Calculations with PBEsol in the unnamed plane-wave code give the gap between filled and empty levels, outward shift of the neighbours and maximum shift of a host atom shown here. The set holds 19 point defects in crystals that contain hafnium.

\begin{tabular}{lrrrrr}
\hline
crystal & crystal structure & defect & gap between filled and empty levels (eV) & mean outward shift of neighbours (Å) & max. shift of a host atom (Å) \\
\hline
HfTiPb2O6 & P4mm & Ti vacancy, cell of 39 atoms & 0.203 & -0.179 & 1.4 \\
HfTiCo2Sb2 & R3m & Co vacancy (next to 1 Hf, 4 Sb and 3 Ti), cell of 23 atoms & 0.000 & -0.033 & 0.1 \\
Hf2AlPt2Sb & I-42d & Hf vacancy, cell of 23 atoms & 0.000 & -0.017 & 0.1 \\
Zr2HfTiO8 & C222 & O vacancy (next to 1 Ti and 2 Zr), cell of 35 atoms & 0.368 & -0.013 & 0.1 \\
ZrHf2TiO8 & I-4 & Hf-on-Zr antisite, cell of 48 atoms & 3.447 & -0.008 & 0.0 \\
HfWTe3S & – & Te-on-S antisite, sheet, cell of 36 atoms & 0.000 & 0.002 & 0.1 \\
Y2Hf2O7 & C2/m & O vacancy (4-fold site), cell of 32 atoms & 1.943 & 0.019 & 0.2 \\
HfSnO4 & Cm & O vacancy (site 2 of 8), cell of 35 atoms & 0.338 & 0.019 & 0.1 \\
ZrHfSi2O8 & I-4m2 & Si vacancy (site 2 of 2), cell of 47 atoms & 0.064 & 0.062 & 0.1 \\
ZrHf3O8 & Amm2 & Hf vacancy (site 1 of 2), cell of 23 atoms & 0.099 & 0.064 & 0.3 \\
ZrHfO4 & P2\_1/m & Hf vacancy, cell of 23 atoms & 0.092 & 0.066 & 0.3 \\
HfNiGe & half-Heusler & Ge vacancy, cell of 23 atoms & 0.000 & 0.067 & 0.1 \\
SrHfO3 & Pnma & Hf vacancy, cell of 39 atoms & 0.000 & 0.088 & 0.3 \\
ZrHf2N4 & Cmcm & N vacancy (next to 3 Hf and 2 Zr), cell of 41 atoms & 0.000 & 0.100 & 0.1 \\
Hf2SiGeO8 & I-4m2 & Hf vacancy (site 2 of 2), cell of 47 atoms & 0.000 & 0.119 & 0.3 \\
ZrHfGe2O8 & I-4 & Zr-on-Ge antisite (site 1 of 2), cell of 24 atoms & 4.142 & 0.185 & 0.2 \\
ZrHfTiGeO8 & I-4 & Zr-on-Ge antisite, cell of 60 atoms & 3.233 & 0.189 & 0.2 \\
HfTiO4 & Pc & Ti vacancy, cell of 23 atoms & 0.000 & 0.222 & 0.6 \\
HfSiC2 & P6\_3mc & Si-on-C antisite (next to 1 Hf and 3 Si), +0.8\% biaxial strain in the (0001) plane, cell of 32 atoms & 0.614 & 0.291 & 0.7 \\
\hline
\end{tabular}

Split the table in two. The 4 crystals that contain germanium average 1.844 eV in gap between filled and empty levels, the others 0.478 eV. Knowing the outward shift of the neighbours of a crystal here does not help predict its gap between filled and empty levels.